The values in the table below are the density and lattice parameter a of 8 crystals of space group P2_13 that contain germanium, calculated with SevenNet-0 using SevenNet 0.13.0. The column with the mean atomic mass needs no calculation, as it is fixed by the formula.

```
crystal  density (g/cm³)  mean atomic mass (u)  a (Å)
RuGe                 9.8                  86.8   4.90
RhGe                 9.7                  87.8   4.94
PdGe                 9.1                  89.5   5.07
MoGe                 8.9                  84.3   5.00
CoGe                 8.7                  65.8   4.65
FeGe                 8.4                  64.2   4.66
NiGe                 8.4                  65.7   4.70
CrGe                 7.6                  62.3   4.78
```

The largest lattice parameter a belongs to PdGe and the smallest lattice parameter a belongs to CoGe, with values of 5.07 Å and 4.65 Å. The lattice parameter a follows the mean atomic mass fairly well, in the sense that crystals whose mean atomic mass is higher mostly have a larger lattice parameter a too. An example that does not follow the pattern is CoGe, whose mean atomic mass of 65.8 u exceeds the 62.3 u of CrGe, while the lattice parameter a of CoGe (4.65 Å) is smaller than that of CrGe (4.78 Å).